**Calculated maximum atomic spin moment and degree of spin polarisation near the Fermi level of crystals that contain oxygen**

Using GPAW 26.7.0 at the LDA+U level, we obtain the maximum atomic spin moment and degree of spin polarisation near the Fermi level of 7 crystals that contain oxygen, listed in the table. The crystal structures stem from an earlier relaxation with PBE.

| crystal | max. spin moment of an atom (μB) | degree of spin polarisation (%) |
|---|---|---|
| LaTiBi2O6 (P3m1) | 0.640 | 75 |
| Ni2CuO3 (I4/mmm) | 1.744 | 49 |
| LaCoTeO2 (Pmm2) | 2.364 | 75 |
| NaNb2FeO6 (P4/mmm) | 3.491 | 27 |
| Mn2SbAsO6 (R3m) | 3.951 | 100 |
| FeRuSb2O6 (R3) | 4.003 | 91 |
| Li4MnCuO4 (P2/m) | 4.108 | 16 |

In this table the maximum atomic spin moment and the degree of spin polarisation near the Fermi level show no clear relation. The largest value of the degree of spin polarisation near the Fermi level belongs to Mn2SbAsO6 (100 %) and the smallest to Li4MnCuO4 (16 %).